Using PBEsol as implemented in SIESTA 5.4.2, we computed the band gaps of 11 crystals that contain boron. The table below summarizes these values. The crystal structures used here had been relaxed beforehand with a different method, PBE. Unlike the other columns, the mean atomic mass comes from the formula rather than from the calculations.

| crystal | band gap (eV) | mean atomic mass (u) |
|---|---|---|
| ScAl2BP4 (P3m1) | 0.78 | 29.20 |
| ScAl2BAs4 (P3m1) | 0.31 | 51.18 |
| AlInBN3 (P3m1) | 0.28 | 32.44 |
| YAlBN3 (P3m1) | 1.56 | 28.12 |
| FeNiB2 (Pmc2_1) | 0.00 | 34.04 |
| BaBPF10 (P-62m) | 7.27 | 28.39 |
| ScAl2BN4 (P3m1) | 2.30 | 20.72 |
| ScAl2BSb4 (P3m1) | 0.00 | 74.60 |
| ZrB2 (P6/mmm) | 0.00 | 37.61 |
| CoB (Pnma) | 0.00 | 34.87 |
| Hf4Mo2BN (P-3m1) | 0.00 | 116.33 |

Going down the group in the series ScAl2BN4 2.30 eV, ScAl2BP4 0.78 eV, ScAl2BAs4 0.31 eV, ScAl2BSb4 0.00 eV, each replacement lowers the band gap. There is a broad tendency for the band gap to be smaller in crystals whose mean atomic mass is higher. Compare ScAl2BAs4 with FeNiB2. The mean atomic mass is higher for ScAl2BAs4 (51.18 u against 34.04 u), but the band gap of ScAl2BAs4 is larger (0.31 eV against 0.00 eV). With an almost equal mean atomic mass, 28.12 u for YAlBN3 and 28.39 u for BaBPF10, the two crystals still differ clearly in their band gap: 1.56 eV against 7.27 eV.